Crystals of space group P3m1 that contain nitrogen: computed lattice parameters a

Collected here are the lattice parameters a of 17 crystals of space group P3m1 that contain nitrogen, as obtained from WC calculations in Quantum ESPRESSO 7.5. Unlike the other columns, the mean atomic mass is not calculated but follows directly from the formula.

| crystal | mean atomic mass (u) | a (Å) |
|---|---|---|
| AlBN2 | 16.45 | 2.8541 |
| Ta2V2CN | 81.63 | 3.0001 |
| ZnSiN2 | 30.37 | 3.0470 |
| Ti2Ta2CN | 80.61 | 3.0474 |
| Ta2Nb2CN | 95.62 | 3.1097 |
| ScAlInN3 | 38.13 | 3.1241 |
| AlGaSbN | 58.12 | 3.1320 |
| ZrWN | 96.36 | 3.1390 |
| AlBPN | 20.69 | 3.1565 |
| Zr2Ta2CN | 95.06 | 3.1649 |
| MgGeN2 | 31.24 | 3.2132 |
| ZrNbN2 | 53.04 | 3.3074 |
| InAlN2 | 42.45 | 3.3075 |
| GaInN2 | 53.14 | 3.3549 |
| AlGaPN | 35.42 | 3.4615 |
| AlGaAsN | 46.41 | 3.5225 |
| AlGa2InAs2N2 | 57.39 | 3.6087 |

At one end of the range lies AlGa2InAs2N2, with a lattice parameter a of 3.6087 Å. At the other lies AlBN2, with 2.8541 Å. Comparing mean atomic mass with lattice parameter a across the table reveals no clear pattern. Averaged over the 5 crystals that contain gallium, the lattice parameter a is 3.4159 Å. For the remaining crystals the mean is 3.1226 Å. Replacing one element by the next one down its group, as in AlGaPN 3.4615 Å, AlGaAsN 3.5225 Å, AlGaSbN 3.1320 Å, does not shift the lattice parameter a in one direction all the way.